# Table of defect formation energy and density of states near the Fermi level for carbon vacancies

So far I have finished 10 carbon vacancies. The table shows their defect formation energy and density of states near the Fermi level, all calculated with r2SCAN in VASP 6.6.1.

\begin{tabular}{lrrrr}
\hline
crystal & crystal structure & defect & defect formation energy (eV) & DOS within 0.4 eV of the Fermi level (states/eV per atom) \\
\hline
HfTi2CN2 & Imm2 & C vacancy, cell of 29 atoms & 1.86 & 0.4 \\
TaNbCN & Pmm2 & C vacancy (next to 2 Nb and 4 Ta), cell of 31 atoms & 1.77 & 0.4 \\
Ta4GeC3 & P-43m & C vacancy, cell of 63 atoms & 2.20 & 0.4 \\
Zr5Al2C3 & R-3m & C vacancy (site 2 of 2), cell of 29 atoms & 3.38 & 0.4 \\
Ge2PbC3 & P3m1 & C vacancy (site 2 of 3), cell of 23 atoms & -2.56 & 0.2 \\
Ti2CN & Pmmn & C vacancy, cell of 31 atoms & 1.35 & 0.3 \\
HfTaC2 & P4/mmm & C vacancy (next to 4 Hf and 2 Ta), cell of 31 atoms & 1.66 & 0.3 \\
ZrTa2C3 & I4/mmm & C vacancy (next to 2 Ta and 4 Zr), cell of 29 atoms & 0.80 & 0.3 \\
Nb2WCN2 & P3m1 & C vacancy, cell of 23 atoms & 3.43 & 0.3 \\
Si5Ge3C2 & Cm & C vacancy (site 1 of 2), cell of 29 atoms & 1.29 & 0.2 \\
\hline
\end{tabular}

The C vacancy in Nb2WCN2 comes out with the highest defect formation energy in the table, 3.43 eV, while the lowest defect formation energy, -2.56 eV, belongs to the C vacancy in Ge2PbC3. Broadly, a crystal with a higher defect formation energy also has a higher density of states near the Fermi level in these results. I note an exception in the C vacancy in Nb2WCN2 compared with the C vacancy in TaNbCN: its defect formation energy is higher (3.43 eV versus 1.77 eV), while its density of states near the Fermi level is lower (0.3 states/eV per atom versus 0.4 states/eV per atom). I split the table: the mean defect formation energy is 0.31 eV for the 3 crystals that contain germanium and 2.04 eV for the remaining ones. For the defects, which are neutral, I give energies for atoms exchanged with the pure elements.